For 11 crystals of the CdI2 type, the table gives the Young's modulus and lattice parameter a as we calculate them with LDA, using CP2K.

```
crystal,Young's modulus (GPa),a (Å)
Al2Co,164.36,2.723
VSe2,83.14,3.267
ZrS2,77.20,3.586
TiSe2,76.28,3.453
SnS2,65.33,3.636
ZrSe2,63.68,3.700
ZrTe2,58.46,3.879
SnSe2,52.35,3.807
GeSe2,45.39,3.565
VBr2,40.79,3.723
VI2,35.46,4.012
```

Crystals with a higher Young's modulus mostly have a smaller lattice parameter a. ZrSe2 and GeSe2 go against this tendency: ZrSe2 has the higher Young's modulus (63.68 GPa against 45.39 GPa), yet its lattice parameter a is larger, 3.700 Å against 3.565 Å. Likewise, ZrTe2 shows the higher Young's modulus (58.46 GPa, compared with 40.79 GPa for VBr2), while its lattice parameter a is larger: 3.879 Å against 3.723 Å for VBr2.